Results for crystals with the rock-salt structure: Poisson's ratio, entropy at 298 K and heat capacity at 300 K

Below are 11 crystals with the rock-salt structure with their Poisson's ratio, entropy at 298 K and heat capacity at 300 K, as calculated in Quantum ESPRESSO 7.5 with PBE.

| crystal | Poisson's ratio | entropy at 298 K (J/(K·mol of atoms)) | isobaric heat capacity at 300 K (J/(K·mol of atoms)) |
|---|---|---|---|
| BaTe | 0.257 | 51 | 25 |
| SrSe | 0.230 | 42 | 25 |
| BaS | 0.255 | 40 | 25 |
| CaS | 0.220 | 29 | 24 |
| SrS | 0.228 | 35 | 24 |
| MgTe | 0.225 | 41 | 25 |
| NaI | 0.268 | 51 | 26 |
| PbSe | 0.256 | 52 | 26 |
| ScN | 0.189 | 16 | 19 |
| NaBr | 0.257 | 45 | 26 |
| KF | 0.262 | 34 | 25 |

There is a rough trend that the heat capacity at 300 K is higher where the Poisson's ratio is higher. KF and PbSe do not follow this. The Poisson's ratio of KF is higher (0.262 versus 0.256), but its heat capacity at 300 K of 25 J/(K·mol of atoms) is lower than the 26 J/(K·mol of atoms) of PbSe.